## Comparing outward shift of the neighbours, defect formation energy and maximum shift of a host atom among point defects in crystals that contain gallium

The table summarizes PBE results from Quantum ESPRESSO for the outward shift of the neighbours, defect formation energy and maximum shift of a host atom of 10 point defects in crystals that contain gallium.

```
crystal     crystal structure                                                                defect  mean outward shift of neighbours (Å)  defect formation energy (eV)  max. shift of a host atom (Å)
GaInO3                    R32                                   In-on-Ga antisite, cell of 40 atoms                                   0.1                           0.7                           0.15
GaInN2                   P3m1                   N vacancy (next to 1 Ga and 3 In), cell of 35 atoms                                  -0.1                           1.3                           0.18
GaCuO2               P6_3/mmc  Cu vacancy, −1% biaxial strain in the (0001) plane, cell of 31 atoms                                   0.1                           1.0                           0.05
Al2GaInN4                  Cm                             N vacancy (site 8 of 8), cell of 31 atoms                                   0.0                           2.9                           0.23
Al2GaN3                P6_3mc                            Al vacancy (site 2 of 2), cell of 47 atoms                                   0.2                           8.9                           0.26
AlGaO3                   C2/m                             O vacancy (1-fold site), cell of 29 atoms                                   0.1                           5.4                           0.26
GaPb3                P6_3/mmc                                          Ga vacancy, cell of 23 atoms                                   0.0                           0.1                           0.07
AlGa2In3N6               P3m1                             N vacancy (site 2 of 6), cell of 35 atoms                                  -0.1                           1.1                           0.16
Ga2In2AsP3                R3m                   In vacancy (next to 1 As and 3 P), cell of 31 atoms                                  -0.3                           3.1                           0.38
Al2GaAs2P                P3m1                                          Ga vacancy, cell of 23 atoms                                  -0.1                           3.3                           0.17
```

Broadly, crystals with a higher defect formation energy also tend to have a larger maximum shift of a host atom. Not every crystal follows this pattern. Compare the Ga vacancy in Al2GaAs2P and the N vacancy in Al2GaInN4, whose defect formation energy values are 3.3 eV and 2.9 eV, respectively. Although the defect formation energy of the Ga vacancy in Al2GaAs2P is higher, its maximum shift of a host atom (0.17 Å) is smaller than that of the N vacancy in Al2GaInN4 (0.23 Å). Of the crystals in the table, 5 contain aluminium. Their mean defect formation energy is 4.3 eV, against 1.2 eV for the others. Defect energies are given for neutral defects, with atoms exchanged with the pure elements.